# The surface energy and mean nearest-neighbour distance of films that contain oxygen

The table below lists the surface energy and mean nearest-neighbour distance of 6 films that contain oxygen. All values were calculated with SevenNet-0 in SevenNet.

```
crystal         crystal structure   film  surface energy (J/m²)  mean nearest-neighbour distance (Å)
HfO2(001)                I4_1/amd  7.9 Å                   1.26                                 2.07
NaNiO2(100)                  C2/m  7.5 Å                   1.02                                 1.99
Y2O3(0001)                   R-3c  7.6 Å                   1.25                                 2.18
Gd2SeO2(10-11)              P-3m1  6.0 Å                   1.16                                 2.31
TaNO(001)                    C2/m  6.4 Å                   1.05                                 1.94
CaCu2O3(100)                 Pmmn  4.1 Å                   0.65                                 1.92
```

Of all the crystals in the table, Gd2SeO2(10-11) has the largest mean nearest-neighbour distance, 2.31 Å, and CaCu2O3(100) has the smallest, 1.92 Å. As a general tendency, the surface energy is higher where the mean nearest-neighbour distance is larger. The trend is not followed by Gd2SeO2(10-11) and HfO2(001). The mean nearest-neighbour distance of Gd2SeO2(10-11) is larger (2.31 Å, against 2.07 Å for HfO2(001)), while the surface energy of Gd2SeO2(10-11), at 1.16 J/m², is lower than the 1.26 J/m² of HfO2(001).